**Table of volume per atom and lattice parameter c for crystals of space group P2_1/m that contain hydrogen**

Using MACE, I obtained the volume per atom and lattice parameter c of 9 crystals of space group P2_1/m that contain hydrogen at the MACE-MPA-0 level. These calculated values are listed in the table.

```
crystal    volume per atom (Å³)  c (Å)
YHO2                     11.357  6.036
CaMgH4                   10.822  6.093
LaHO2                    13.742  6.477
Li4H3ClO3                12.127  6.621
Li4H3BrO3                12.938  6.760
Li4H3IO3                 14.408  7.243
RbPH2O4                  14.213  7.585
CsPH2O4                  15.379  8.121
CsAsH2O4                 16.690  8.372
```

At 8.372 Å, the lattice parameter c of CsAsH2O4 is the largest in the table. The smallest lattice parameter c, 6.036 Å, belongs to YHO2. Crystals with a larger lattice parameter c tend to have a larger volume per atom as well, although the trend is not strict.

I find a departure from this tendency in CaMgH4 and YHO2. The lattice parameter c is 6.093 Å for CaMgH4 and 6.036 Å for YHO2, so it is larger for CaMgH4, yet the volume per atom of CaMgH4, 10.822 Å³, is smaller than the 11.357 Å³ of YHO2. The lattice parameter c increases steadily along the series Li4H3ClO3 6.621 Å, Li4H3BrO3 6.760 Å, Li4H3IO3 7.243 Å, in which a single element moves down its group.